## Change in volume per atom and maximum gap near the Fermi level of phosphorus-doped crystals

For 12 phosphorus-doped crystals, we calculated the change in volume per atom and maximum gap near the Fermi level with PBEsol, using VASP. The results are collected in the table below.

| crystal | crystal structure | defect | change in volume (%) | max. gap near the Fermi level (eV) |
|---|---|---|---|---|
| VCu3Se4 | P-43m | P-doped, cell of 32 atoms | -0.420 | 0.69 |
| MgCdTe2 | P3m1 | P-doped, +1.6% biaxial strain in the (0001) plane, cell of 36 atoms | -1.178 | 1.08 |
| Cd4Te3Se | P-43m | P-doped, cell of 32 atoms | -1.095 | 0.53 |
| ZrO2 | I4_1/amd | P-doped, cell of 30 atoms | 2.611 | 1.17 |
| MgSc2Se4 | I4_1/amd | P-doped, cell of 28 atoms | -0.678 | 0.80 |
| ZnSe | Imm2 | P-doped, −0.75% biaxial strain in the (110) plane, cell of 32 atoms | -0.501 | 1.24 |
| Al2BAs3 | P3m1 | P-doped, cell of 24 atoms | -1.083 | 0.49 |
| Cd2SeS | Cm | P-doped, cell of 24 atoms | -0.104 | 0.57 |
| MgZnSe2 | P3m1 | P-doped, −0.8% biaxial strain in the (0001) plane, cell of 36 atoms | -0.185 | 1.55 |
| Cu7AgO4 | P2/m | P-doped, cell of 24 atoms | 3.898 | 0.20 |
| MgSe | zinc blende | P-doped, cell of 32 atoms | -0.195 | 2.16 |
| NbAg3Se4 | P-43m | P-doped, cell of 32 atoms | -0.703 | 1.21 |

We see no clear connection between the change in volume per atom and the maximum gap near the Fermi level among these crystals. If we take only the 8 crystals that contain selenium, the mean change in volume per atom is -0.485 %, compared with 1.062 % for the remaining ones.